## Computed gap between filled and empty levels and maximum atomic spin moment for point defects in crystals that contain nitrogen

The following 8 point defects in crystals that contain nitrogen are shown with gap between filled and empty levels and maximum atomic spin moment. The calculations used WC and were run in GPAW. All calculations start from structures relaxed with PBE.

| crystal | crystal structure | defect | gap between filled and empty levels (eV) | max. spin moment of an atom (μB) |
|---|---|---|---|---|
| GaN | wurtzite | Ga vacancy, cell of 35 atoms | 0.10 | 0.24 |
| Hf3Si3N8 | R3 | N vacancy (next to 2 Si), cell of 27 atoms | 0.24 | 0.10 |
| Ge3N4 | P31c | Ge vacancy (site 2 of 2), cell of 27 atoms | 0.00 | 0.33 |
| Si3Ge3N8 | P-6 | C-doped, cell of 42 atoms | 0.65 | 0.24 |
| Si3N4 | P6_3/m | C-doped, cell of 28 atoms | 0.31 | 0.24 |
| ZnGeN2 | R3m | Ge-on-Zn antisite, cell of 28 atoms | 0.00 | 0.00 |
| Al2Ga3InN6 | Cm | Al vacancy (site 1 of 2), cell of 35 atoms | 0.08 | 0.24 |
| AlGaInN3 | Pmm2 | In vacancy (site 2 of 2), cell of 23 atoms | 0.12 | 0.25 |

Of these crystals, 3 contain silicon. Their mean gap between filled and empty levels is 0.40 eV, against 0.06 eV for the others. In this table, the gap between filled and empty levels does not clearly track the maximum atomic spin moment.